Below are 9 crystals of four elements. For each, elastic constant C12 and longitudinal speed of sound were computed with MACE-MPA-0 in MACE 0.3.16.

| crystal | structure | C12 (GPa) | longitudinal speed of sound (km/s) |
|---|---|---|---|
| GdTlTeSe | R3m | 13.1 | 2.7 |
| AlGa5SbAs5 | P3m1 | 46.2 | 4.6 |
| MgHg3S3O | P3m1 | 46.3 | 3.3 |
| Ba2LiReO6 | Fm-3m | 64.9 | 4.4 |
| MgTi4ZnS8 | F-43m | 72.8 | 6.1 |
| KYHf2O6 | P4/mmm | 80.5 | 6.3 |
| Sc2AlGa3N6 | P31m | 111.9 | 7.1 |
| MgIn2GeO6 | P-6m2 | 145.5 | 6.0 |
| CaCu3Os4O12 | Im-3 | 151.2 | 5.6 |

The longitudinal speed of sound of Sc2AlGa3N6 is the highest here, at 7.1 km/s. That of GdTlTeSe is the lowest, at 2.7 km/s. Longitudinal speed of sound and elastic constant C12 go together, as a rule. A higher longitudinal speed of sound mostly comes with a higher elastic constant C12. Compare KYHf2O6 with CaCu3Os4O12. The longitudinal speed of sound is 6.3 km/s for KYHf2O6 and 5.6 km/s for CaCu3Os4O12. The elastic constant C12 is 80.5 GPa and 151.2 GPa. So KYHf2O6 has the higher longitudinal speed of sound and yet the lower elastic constant C12. In longitudinal speed of sound, MgTi4ZnS8 and MgIn2GeO6 are close, at 6.1 km/s and 6.0 km/s. In elastic constant C12 they are far apart, at 72.8 GPa and 145.5 GPa.

Not every crystal here is known to be makeable. Calculations of this kind cannot tell, and some exist only on paper.